**Calculated maximum zone-centre phonon frequency without LO shift, minimum direct gap, mean nearest-neighbour distance and static permittivity for crystals of three elements**

For this table I ran VASP 6.6.1 with GAM on 9 crystals of three elements and took their maximum zone-centre phonon frequency without LO shift, minimum direct gap, mean nearest-neighbour distance and static permittivity from the output.

\begin{tabular}{lrrrrr}
\hline
crystal & structure & max. phonon at Γ, no LO shift (cm⁻¹) & minimum direct gap (eV) & mean nearest-neighbour distance (Å) & static relative permittivity \\
\hline
NaPN2 & I-42d & 1107.99 & 4.974 & 1.8383 & 9.85 \\
SrCa2Te3 & P-3m1 & 199.43 & 2.597 & 3.2878 & 14.75 \\
SrCa2S3 & P-3m1 & 300.26 & 3.342 & 2.9132 & 12.77 \\
CuPN2 & I-42d & 1038.71 & 2.504 & 1.7821 & 11.47 \\
AlAgO2 & P6\_3/mmc & 732.66 & 2.192 & 2.0037 & 11.07 \\
AlCuS2 & P6\_3/mmc & 462.98 & 2.028 & 2.2285 & 11.02 \\
AgPN2 & I-42d & 1097.84 & 2.788 & 1.8558 & 11.99 \\
Mg6Se5S & C2/m & 310.50 & 1.952 & 2.7042 & 35.60 \\
SrCa2Se3 & P-3m1 & 230.97 & 2.945 & 3.0595 & 13.79 \\
\hline
\end{tabular}

The spread in static permittivity is set by Mg6Se5S, at 35.60, and NaPN2, at 9.85. As far as I can see, static permittivity tends to drop as maximum zone-centre phonon frequency without LO shift rises in this set. I'd point out AgPN2 and AlCuS2 as a counterexample. AgPN2 has a maximum zone-centre phonon frequency without LO shift of 1097.84 cm⁻¹ and AlCuS2 one of 462.98 cm⁻¹, while their static permittivities are 11.99 and 11.02, so the static permittivity of AgPN2 is higher. I averaged the static permittivity separately: 19.80 for the 3 crystals that contain sulfur, and 12.15 for the rest.